Results for crystals that contain gallium: maximum zone-centre phonon frequency without LO shift and mean nearest-neighbour distance

Calculated values of maximum zone-centre phonon frequency without LO shift and mean nearest-neighbour distance follow for 9 crystals that contain gallium. Method: PET-OMat-S. Program: UPET. Mean atomic mass comes from the chemical formula, not from the calculations.

```
crystal           mean atomic mass (u)  max. phonon at Γ, no LO shift (cm⁻¹)  mean nearest-neighbour distance (Å)
Al3GaS6 (R3)                     34.30                                 381.9                                2.400
YSc2Ga2N5 (R3m)                  38.83                                 655.3                                2.234
Ti2AlGa (Pmmm)                   48.11                                 305.2                                2.807
GaFe3P (Pm-3m)                   53.65                                 558.3                                2.256
Ga2CdS4 (Cccm)                   54.30                                 390.8                                2.391
GaIn3P4 (R3m)                    67.26                                 344.9                                2.503
Ga2Cu (P4/mmm)                   67.66                                 222.8                                2.555
Nb3Cr3Ga2 (Pmm2)                 71.77                                 302.4                                2.484
Ga4As3 (R-3m)                    71.95                                 144.4                                2.645
```

- The maximum zone-centre phonon frequency without LO shift of YSc2Ga2N5 is the highest in the set (655.3 cm⁻¹). The maximum zone-centre phonon frequency without LO shift of Ga4As3 is the lowest (144.4 cm⁻¹).
- Sorting by maximum zone-centre phonon frequency without LO shift roughly reverses the order by mean nearest-neighbour distance. A higher maximum zone-centre phonon frequency without LO shift mostly means a smaller mean nearest-neighbour distance.
- Ti2AlGa and Ga2Cu go against this. Ti2AlGa has the higher maximum zone-centre phonon frequency without LO shift (305.2 cm⁻¹ against 222.8 cm⁻¹), yet its mean nearest-neighbour distance is larger: 2.807 Å against 2.555 Å.